Calculated densities of states near the Fermi level of crystals of the Cu3Au type that contain germanium

Listed below are the densities of states near the Fermi level of 6 crystals of the Cu3Au type that contain germanium, as calculated with LDA in FLEUR. Before these calculations, the crystal structures had been relaxed with PBEsol. No calculation is needed for the mean atomic mass, which follows from the formula alone.

| crystal | DOS within 0.2 eV of the Fermi level (states/eV per atom) | mean atomic mass (u) |
|---|---|---|
| Nb3Ge | 0.89 | 87.84 |
| Ta3Ge | 0.89 | 153.87 |
| Fe3Ge | 1.07 | 60.04 |
| V3Ge | 1.19 | 56.36 |
| Mn3Ge | 1.19 | 59.36 |
| Cr3Ge | 1.48 | 57.15 |

A higher mean atomic mass usually comes with a lower density of states near the Fermi level in this table, with some exceptions. For Cr3Ge and V3Ge the tendency is reversed: mean atomic mass 57.15 u against 56.36 u, density of states near the Fermi level 1.48 states/eV per atom against 1.19 states/eV per atom, so Cr3Ge has the higher mean atomic mass but the higher density of states near the Fermi level. For V3Ge the mean atomic mass is 56.36 u, for Cr3Ge it is 57.15 u, almost the same. The density of states near the Fermi level differs clearly, with 1.19 states/eV per atom for V3Ge and 1.48 states/eV per atom for Cr3Ge.